We calculated the Debye temperature and elastic constant C33 of 8 crystals that contain potassium with PBE, using the unnamed plane-wave code. The results are listed below. Mean atomic masses need no calculation of the kind above. They are read off the chemical formula.

```
crystal            elastic Debye temperature (K)  mean atomic mass (u)  C33 (GPa)
KBiS2 (R-3m)                                 242                 78.05       60.1
KBa4P3O (I4/mcm)                             219                 77.48       64.6
RbKBr2 (P4/mmm)                              142                 71.09       36.1
KLaHf2O6 (P4/mmm)                            478                 63.10      339.4
KLaSn2O6 (P4/mmm)                            505                 51.14      271.4
K2OsMoO6 (P4/mmm)                            603                 46.04      398.2
K2TaVO6 (P4/mmm)                             668                 40.61      372.8
K2RuMoO6 (P4/mmm)                            658                 37.12      338.5
```

There is a tendency for the elastic constant C33 to be higher when the Debye temperature is higher. KBiS2 and KBa4P3O run counter to this tendency. The Debye temperature of KBiS2 (242 K) exceeds that of KBa4P3O (219 K), whereas the elastic constant C33 of KBiS2 (60.1 GPa) is lower than that of KBa4P3O (64.6 GPa). K2OsMoO6 has the highest elastic constant C33 in the table, 398.2 GPa, and RbKBr2 has the lowest elastic constant C33, 36.1 GPa.